Calculated formation energy and density are given below for 10 crystals of four elements. All values were obtained with PBEsol using VASP 6.6.1.

<table>
<tr><th>crystal</th><th>formation energy (eV/atom)</th><th>density (g/cm³)</th></tr>
<tr><td>PdPtSe2S2 (P-1)</td><td>−0.29</td><td>6.91</td></tr>
<tr><td>Ca2FeNiO6 (P4/mmm)</td><td>−1.86</td><td>4.73</td></tr>
<tr><td>In8NiCuAg2 (P422)</td><td>−0.05</td><td>8.62</td></tr>
<tr><td>Zr2TiTaSi8 (Amm2)</td><td>−0.63</td><td>5.75</td></tr>
<tr><td>Fe2NiMo2Si4 (P3m1)</td><td>−0.16</td><td>6.44</td></tr>
<tr><td>CsNa2CuSe2 (P4mm)</td><td>−0.51</td><td>3.65</td></tr>
<tr><td>KLi3PbO4 (P-1)</td><td>−1.61</td><td>4.96</td></tr>
<tr><td>Li4In2CoAg (R3m)</td><td>−0.16</td><td>5.66</td></tr>
<tr><td>ZnCd5W2N8 (P1)</td><td>−0.08</td><td>7.87</td></tr>
<tr><td>Ba6BiAsN2 (Fm-3m)</td><td>−0.83</td><td>5.96</td></tr>
</table>

In terms of density, In8NiCuAg2 comes top with 8.62 g/cm³ and CsNa2CuSe2 bottom with 3.65 g/cm³. Crystals with a higher formation energy generally have a higher density as well, though not without exception. The tendency does not hold for CsNa2CuSe2 and KLi3PbO4. Although CsNa2CuSe2 has a higher formation energy (−0.51 eV/atom, against −1.61 eV/atom for KLi3PbO4), its density of 3.65 g/cm³ is lower than the 4.96 g/cm³ of KLi3PbO4.